For 12 crystals that contain zinc, the band gaps were calculated with rSCAN using Quantum ESPRESSO. The results are given in the table. Prior to these calculations, the crystal structures were relaxed with PBE. The mean atomic mass is not a calculated result but follows directly from the chemical formula.

<table>
<tr><th>crystal</th><th>structure</th><th>band gap (eV)</th><th>mean atomic mass (u)</th></tr>
<tr><td>ZnPt</td><td>P4/mmm</td><td>0.00</td><td>130</td></tr>
<tr><td>ZnPd</td><td>P4/mmm</td><td>0.00</td><td>86</td></tr>
<tr><td>ZnNi</td><td>P4/mmm</td><td>0.00</td><td>62</td></tr>
<tr><td>TiZn3</td><td>Cu3Au type</td><td>0.00</td><td>61</td></tr>
<tr><td>MnZn</td><td>CsCl type</td><td>0.00</td><td>60</td></tr>
<tr><td>Zn2CdO3</td><td>P3m1</td><td>0.44</td><td>49</td></tr>
<tr><td>ZnO</td><td>rock salt</td><td>1.36</td><td>41</td></tr>
<tr><td>BaZnBO3F</td><td>P-6</td><td>4.05</td><td>40</td></tr>
<tr><td>Ba3Mg2ZnB3O9F3</td><td>R3</td><td>4.39</td><td>36</td></tr>
<tr><td>MgZn3O4</td><td>P-43m</td><td>1.76</td><td>36</td></tr>
<tr><td>ZnSiO3</td><td>R32</td><td>3.59</td><td>28</td></tr>
<tr><td>Mg3ZnO4</td><td>P-43m</td><td>3.19</td><td>25</td></tr>
</table>

With some exceptions, the crystals with a larger band gap are those with a lower mean atomic mass. An exception is Ba3Mg2ZnB3O9F3: its band gap is larger than that of Mg3ZnO4 (4.39 eV against 3.19 eV), yet its mean atomic mass is higher (36 u against 25 u). The mean band gap is 2.68 eV over the 7 entries that contain oxygen and 0.00 eV over all other entries.